### Calculated volume per atom and formation energy for crystals of four elements

This report covers 8 crystals of four elements. Their volume per atom and formation energy were obtained from vdW-DF-cx calculations carried out with SIESTA. Unlike the other columns, the mean atomic mass needs no calculation. It follows from the formula. These results do not establish that all of the crystals can be made. Some of them have so far existed only on paper.

```
crystal,volume per atom (Å³),mean atomic mass (u),formation energy (eV/atom)
InAg9AuBi (Pm),18.457,124.30,0.01
CdSnPbH2 (P3m1),18.855,88.07,0.24
Nb2NiRuSi2 (R-3m),16.250,66.96,-0.11
MgCd2SeS2 (P3m1),25.942,65.37,-0.91
Li2SnPbS5 (P3m1),20.387,55.57,-0.71
Sr2TaFeO6 (P4/mmm),12.383,50.80,-2.99
Sr3CdFe2O6 (C2/m),13.895,48.58,-2.17
Li2HfWO6 (R3),10.774,47.22,-2.78
```

If you compare two crystals from the table, the one with the higher formation energy usually also has the higher mean atomic mass. Compare CdSnPbH2 with InAg9AuBi. Although CdSnPbH2 has a higher formation energy (0.24 eV/atom versus 0.01 eV/atom), its mean atomic mass is lower (88.07 u versus 124.30 u). For the 3 crystals that contain oxygen, the formation energy averages -2.65 eV/atom, compared with -0.30 eV/atom for all the others.